Mean nearest-neighbour distance and surface energy for a set of films that contain tin

The following values of the mean nearest-neighbour distance and surface energy refer to 7 films that contain tin and were obtained from SevenNet-0 calculations performed with SevenNet.

| crystal | crystal structure | film | mean nearest-neighbour distance (Å) | surface energy (J/m²) |
|---|---|---|---|---|
| Mg2SiSnN4(100) | I-4 | 7.1 Å | 1.86 | 2.50 |
| GeSnO4(100) | Cmmm | 12.9 Å | 1.93 | 0.94 |
| SnO2(100) | rutile | 7.2 Å | 2.05 | 1.03 |
| Cd2SnO4(010) | Pbam | 10.0 Å | 2.13 | 0.73 |
| SnPb2SeS2(11-20) | P3m1 | 4.3 Å | 2.70 | 0.12 |
| CuAg2Sn(100) | Pmn2_1 | 4.6 Å | 2.80 | 0.62 |
| LaSn2(100) | Cmmm | 9.1 Å | 3.13 | 0.60 |

The mean nearest-neighbour distance and the surface energy tend to move in opposite directions: where the mean nearest-neighbour distance is larger, the surface energy is mostly lower. SnO2(100) and GeSnO4(100) illustrate that the relation is not strict: SnO2(100) has the larger mean nearest-neighbour distance of the two (2.05 Å against 1.93 Å), yet the higher surface energy (1.03 J/m² against 0.94 J/m²).